# Crystals of space group Cmcm that contain platinum and their density and mean nearest-neighbour distance

The table holds 7 crystals of space group Cmcm that contain platinum. It lists their density and mean nearest-neighbour distance. SevenNet 0.13.0 was used to compute these with SevenNet-0. The mean atomic mass is not a calculated result. It follows from the formula.

```json
[
  {"crystal": "Pt", "density (g/cm³)": 20.58, "mean atomic mass (u)": 195.08, "mean nearest-neighbour distance (Å)": 2.81},
  {"crystal": "Pt2W", "density (g/cm³)": 20.40, "mean atomic mass (u)": 191.33, "mean nearest-neighbour distance (Å)": 2.72},
  {"crystal": "LaPt", "density (g/cm³)": 10.85, "mean atomic mass (u)": 167.00, "mean nearest-neighbour distance (Å)": 3.06},
  {"crystal": "Pt3Ge2", "density (g/cm³)": 14.59, "mean atomic mass (u)": 146.10, "mean nearest-neighbour distance (Å)": 2.58},
  {"crystal": "Hf3Pt2Si3", "density (g/cm³)": 12.38, "mean atomic mass (u)": 126.24, "mean nearest-neighbour distance (Å)": 2.54},
  {"crystal": "Fe2PdPt", "density (g/cm³)": 12.42, "mean atomic mass (u)": 103.30, "mean nearest-neighbour distance (Å)": 2.66},
  {"crystal": "CaPtO3", "density (g/cm³)": 7.94, "mean atomic mass (u)": 56.63, "mean nearest-neighbour distance (Å)": 2.11}
]
```

The largest mean nearest-neighbour distance belongs to LaPt, with 3.06 Å. The smallest belongs to CaPtO3, with 2.11 Å. The mean nearest-neighbour distance mostly grows with the mean atomic mass. A few crystals may break this pattern. Compare Pt with LaPt. The mean atomic mass is higher for Pt, at 195.08 u against 167.00 u. The mean nearest-neighbour distance of Pt, 2.81 Å, is nevertheless smaller than that of LaPt, 3.06 Å.